For 12 crystals that contain caesium we compute the band gaps with SCAN in GPAW 26.7.0. The table gives the values. The structures come from a prior relaxation with r2SCAN. The mean atomic mass does not come from the calculations. It follows from the formula.

| crystal | structure | band gap (eV) | mean atomic mass (u) |
|---|---|---|---|
| CsPbI3 | cubic perovskite | 1.56 | 144.16 |
| CsGeI3 | cubic perovskite | 0.55 | 117.25 |
| CsCdI2Br | P4/mmm | 0.34 | 115.80 |
| Cs2PtBr6 | Fm-3m | 1.66 | 104.48 |
| Cs2TeBr6 | Fm-3m | 2.18 | 96.98 |
| Cs2ClF | R-3m | 5.57 | 80.07 |
| Cs2PtCl6 | Fm-3m | 2.41 | 74.84 |
| CsGeBrCl2 | Cm | 1.62 | 71.27 |
| Cs2SnF6 | Fm-3m | 6.65 | 55.39 |
| Cs3Bi2AsF18 | P-3 | 3.69 | 51.40 |
| Cs3BiAs2F18 | P-3 | 3.94 | 45.81 |
| CsAsF6 | R-3 | 6.53 | 40.23 |

Sorting by mean atomic mass, we find that the band gap mostly falls as the mean atomic mass rises. CsPbI3 departs from this tendency. Its mean atomic mass is higher than that of CsCdI2Br (144.16 u against 115.80 u), but its band gap is larger (1.56 eV against 0.34 eV).

Cs2SnF6 gives the largest band gap, 6.65 eV. At the other end, CsCdI2Br gives 0.34 eV. Grouping the 5 crystals that contain fluorine gives a mean band gap of 5.28 eV. Outside this group the mean is 1.47 eV.